Computed density of states near the Fermi level, formation energy and volume per atom for crystals of space group Cmcm

In the unnamed code, with r2SCAN+rVV10, the density of states near the Fermi level, formation energy and volume per atom were calculated for 11 crystals of space group Cmcm, and the table reports the results.

```
crystal  DOS within 0.2 eV of the Fermi level (states/eV per atom)  formation energy (eV/atom)  volume per atom (Å³)
AgO2                                                         0.638                       0.349                11.488
ScZnPd                                                       0.558                      -0.745                16.849
FeCo3Ge                                                      0.531                      -0.159                11.343
MoSe3                                                        0.469                      -0.084                24.214
ScZnPt                                                       0.458                      -1.009                16.906
SrNiS2O                                                      0.440                      -1.366                16.846
ScZnAu                                                       0.379                      -0.671                17.724
SrCuSeO                                                      0.216                      -1.473                20.009
Ge2Te                                                        0.110                       0.004                27.774
Sn2Te                                                        0.102                      -0.054                36.164
Si2Te                                                        0.085                       0.000                25.856
```

The density of states near the Fermi level and the volume per atom tend to move in opposite directions: crystals with a higher density of states near the Fermi level mostly show a smaller volume per atom. With a density of states near the Fermi level of 0.469 states/eV per atom, MoSe3 exceeds SrNiS2O (0.440 states/eV per atom) in this respect, yet the volume per atom of MoSe3, 24.214 Å³, is larger than that of SrNiS2O, 16.846 Å³.

The highest density of states near the Fermi level in the table belongs to AgO2 (0.638 states/eV per atom), the lowest to Si2Te (0.085 states/eV per atom). For Si2Te 0.085 states/eV per atom, Ge2Te 0.110 states/eV per atom, Sn2Te 0.102 states/eV per atom, which differ only in one element taken further down its group, the density of states near the Fermi level shows no steady trend. On average, the density of states near the Fermi level is 0.099 states/eV per atom for the 3 crystals that contain tellurium and 0.461 states/eV per atom for the rest.